For 6 crystals that contain oxygen, elastic constant C44, Poisson's ratio and longitudinal speed of sound were calculated with vdW-DF3-opt2 using Quantum ESPRESSO. The results are given below.

```
crystal	C44 (GPa)	Poisson's ratio	longitudinal speed of sound (km/s)
CuO (rock salt)	48	0.41	5.9
Ca2AuBrO2 (R-3m)	16	0.34	4.1
ZnO (rock salt)	83	0.33	6.3
ScAlO3 (R3c)	102	0.27	8.9
La3MgO (Pm-3m)	33	0.26	4.3
Y3MgO (Pm-3m)	53	0.22	5.5
```

The highest elastic constant C44 in the table belongs to ScAlO3 (102 GPa), the lowest to Ca2AuBrO2 (16 GPa). The data show a tendency for elastic constant C44 to increase with longitudinal speed of sound: entries with a higher longitudinal speed of sound mostly have a higher elastic constant C44. Compared with Y3MgO, CuO has a higher longitudinal speed of sound (5.9 km/s against 5.5 km/s) but a lower elastic constant C44 (48 GPa against 53 GPa), contrary to the tendency.